### Crystals that contain antimony: density and mean nearest-neighbour distance

Listed below are 9 crystals that contain antimony. Their density and mean nearest-neighbour distance were calculated in Quantum ESPRESSO 7.5 with PBE.

| crystal | density (g/cm³) | mean nearest-neighbour distance (Å) |
|---|---|---|
| Zr5Bi3Sb (P6_3/mcm) | 9.424 | 2.97 |
| AlIn4Sb2As3 (R3m) | 5.116 | 2.66 |
| Ga4SbAsP2 (Pmm2) | 4.710 | 2.47 |
| Zn3Pt3SnSb (Pmm2) | 12.178 | 2.68 |
| Li2BiSbO6 (Amm2) | 4.663 | 1.95 |
| Al2Ga3Sb5 (I-4m2) | 4.829 | 2.69 |
| Al3GaSb2AsP (Pm) | 4.004 | 2.49 |
| In4SbAsP2 (Cm) | 5.055 | 2.62 |
| In2SbAs (R3m) | 5.369 | 2.73 |

Where density is higher, mean nearest-neighbour distance is mostly larger as well. AlIn4Sb2As3 and Al2Ga3Sb5 go against this. AlIn4Sb2As3 has the higher density (5.116 g/cm³ against 4.829 g/cm³) but a smaller mean nearest-neighbour distance (2.66 Å against 2.69 Å). The 5 crystals that contain arsenic have a mean density of 4.851 g/cm³, the others 7.774 g/cm³.

Densities here are likely slightly too low, since PBE usually overestimates volumes slightly.